Calculated density of states near the Fermi level and density for crystals of space group I4/mmm

Listed here are 10 crystals of space group I4/mmm, each with its density of states near the Fermi level and density as calculated in CP2K at the optB88-vdW level.

| crystal | DOS within 0.2 eV of the Fermi level (states/eV per atom) | density (g/cm³) |
|---|---|---|
| HfAl3 | 0.283 | 6.3 |
| HfTi2CN2 | 0.387 | 8.2 |
| Nb2Si2C3 | 0.507 | 5.7 |
| TiAl3 | 0.337 | 3.4 |
| Nb2W2C3 | 0.520 | 11.6 |
| Pd3Sn | 0.378 | 10.8 |
| LuC2 | 0.230 | 8.7 |
| ZrHf2C3 | 0.132 | 10.5 |
| Zr2Pd | 0.724 | 7.9 |
| ZrAl3 | 0.264 | 4.1 |

We could not find any clear connection between the density and the density of states near the Fermi level in these crystals. No steady trend appears in the series TiAl3 0.337 states/eV per atom, ZrAl3 0.264 states/eV per atom, HfAl3 0.283 states/eV per atom: as one element is exchanged for the next one down its group, the density of states near the Fermi level changes direction along the way. Taken as a group, the 3 crystals that contain hafnium have a mean density of states near the Fermi level of 0.267 states/eV per atom, the others one of 0.423 states/eV per atom. The highest density of states near the Fermi level in the table belongs to Zr2Pd (0.724 states/eV per atom), and the lowest to ZrHf2C3 (0.132 states/eV per atom).